The formation energy and bulk modulus of selected crystals of space group P-3m1, as calculated

The table below collects the formation energy and bulk modulus for 10 crystals of space group P-3m1. Every value comes from a PBEsol calculation carried out in the unnamed code.

| crystal | formation energy (eV/atom) | bulk modulus (GPa) |
|---|---|---|
| InBi2N3 | 0.552 | 147 |
| TaAl5 | −0.015 | 100 |
| Ga2Ag9Sn | −0.022 | 106 |
| Ta4W5 | −0.114 | 272 |
| SrSi2Sn2 | −0.161 | 45 |
| CaAl2Ga2 | −0.178 | 51 |
| Sn3Te2S | −0.337 | 51 |
| PdPt2Sn6 | −0.466 | 103 |
| SnPb2S3 | −0.529 | 60 |
| Ti3Ta3Al2C4 | −0.786 | 198 |

The bulk modulus ranges from 45 GPa for SrSi2Sn2 up to 272 GPa for Ta4W5. No clear trend connects the bulk modulus with the formation energy here.